Table of density and formation energy, crystals that contain indium

Calculation setup: AM05, code VASP. The table gives density and formation energy for 9 crystals that contain indium. The mean atomic mass is not a calculated result. It follows directly from the formula.

```
crystal     structure  density (g/cm³)  mean atomic mass (u)  formation energy (eV/atom)
InPbS2         P4/mmm              6.6                 96.53                      -0.398
BaMgIn3         I-4m2              5.8                101.22                      -0.375
InPS4             I-4              3.0                 45.67                      -0.347
Ga2InAs3         Imm2              5.4                 79.84                      -0.279
InAuTe2          P3m1              7.1                141.75                      -0.158
Al2InSb2As       P3m1              4.6                 81.20                      -0.107
In2Ni3Au       P6/mmm             10.2                100.45                      -0.038
MgIn2            Cmmm              5.9                 84.65                      -0.034
In4Cu7Au        P-3m1             10.1                 91.76                       0.026
```

In most cases, the crystal with the higher mean atomic mass also has the higher density. The tendency breaks for BaMgIn3 and In4Cu7Au. Although the mean atomic mass of BaMgIn3 (101.22 u) is higher than that of In4Cu7Au (91.76 u), the density of BaMgIn3 (5.8 g/cm³) is lower than that of In4Cu7Au (10.1 g/cm³). Volume per atom: 28.734 Å³ for BaMgIn3, 15.082 Å³ for In4Cu7Au. With density equal to mean atomic mass over volume per atom, this difference is what makes BaMgIn3 less dense, even though its atoms are heavier. InAuTe2 and In2Ni3Au are another exception: InAuTe2 has the higher mean atomic mass (141.75 u against 100.45 u), yet its density is lower (7.1 g/cm³ against 10.2 g/cm³). InAuTe2 has the heavier atoms but is still less dense than In2Ni3Au, because its atoms take up more room: 33.195 Å³ per atom against 16.314 Å³. Density is mean atomic mass over volume per atom, and the volume difference outweighs the mass difference. The mean atomic mass of BaMgIn3 (101.22 u) is close to that of In2Ni3Au (100.45 u). Their density values, 5.8 g/cm³ and 10.2 g/cm³, are not.